Calculated values of change in volume per atom and density of states near the Fermi level for 8 point defects in crystals that contain indium are given below. All runs used LDA in the unnamed plane-wave code.

\begin{tabular}{lrrrr}
\hline
crystal & crystal structure & defect & change in volume (\%) & DOS within 0.4 eV of the Fermi level (states/eV per atom) \\
\hline
InTe & I4/mmm & 25\% P, +1\% biaxial strain in the (001) plane & -4.91 & 0.354 \\
GaInSbAs & R3m & Be-doped, cell of 28 atoms & -2.74 & 0.137 \\
In2Au & antifluorite & Li-doped, cell of 24 atoms & -0.65 & 0.314 \\
In & fcc & Cd-doped, cell of 27 atoms & -0.50 & 0.437 \\
Al3GaIn2As6 & C2/m & Cd-doped, cell of 36 atoms & -0.35 & 0.387 \\
Nb3In & Pm-3n & Pb-doped, cell of 32 atoms & 0.36 & 1.270 \\
Al2InBSb4 & R3m & Si-doped, cell of 32 atoms & 2.28 & 0.116 \\
YIn3N4 & Pm-3m & Si-doped, cell of 32 atoms & 4.80 & 0.154 \\
\hline
\end{tabular}

The density of states near the Fermi level and the change in volume per atom did not follow each other in any clear way here. The density of states near the Fermi level was highest for Pb-doped Nb3In (1.270 states/eV per atom) and lowest for Si-doped Al2InBSb4 (0.116 states/eV per atom).